### Computed band gap and surface energy for films that contain sodium

Using r2SCAN as implemented in GPAW, we computed the band gap and surface energy of 11 films that contain sodium. The table below summarizes these values.

\begin{tabular}{lrrrr}
\hline
crystal & crystal structure & film & band gap (eV) & surface energy (J/m²) \\
\hline
NaCu4S4(11-20) & P-3m1 & 7.5 Å & 0.000 & 0.51 \\
NaAlGe(100) & P4/nmm & 12.4 Å & 0.151 & 0.61 \\
NaCO2(001) & P2\_1/c & 20.8 Å & 0.000 & 1.90 \\
NaI(110) & rock salt & 11.3 Å & 3.888 & 0.24 \\
NaH(001) & rock salt & 14.3 Å & 3.787 & 0.25 \\
NaCrSe2(11-20) & R-3m & 5.6 Å & 0.000 & 0.80 \\
NaNO2(010) & Imm2 & 5.4 Å & 2.938 & 0.42 \\
NaBrO3(001) & P2\_13 & 6.7 Å & 4.860 & 0.23 \\
NaHO(010) & P2\_1/m & 5.1 Å & 3.096 & 0.57 \\
Na3Sb(0001) & P6\_3/mmc & 19.1 Å & 1.015 & 0.29 \\
NaCNO(11-20) & R3m & 5.2 Å & 5.051 & 0.28 \\
\hline
\end{tabular}

As a rule, though not without exceptions, a larger band gap goes along with a lower surface energy in this set. The trend does not hold for NaAlGe(100) and NaCu4S4(11-20). Although the band gap of NaAlGe(100), 0.151 eV, is larger than that of NaCu4S4(11-20), 0.000 eV, its surface energy is higher, at 0.61 J/m² against 0.51 J/m². Another case that runs against the trend involves NaHO(010) and Na3Sb(0001). Although the band gap of NaHO(010) is larger (3.096 eV versus 1.015 eV), its surface energy (0.57 J/m²) is higher than that of Na3Sb(0001) (0.29 J/m²).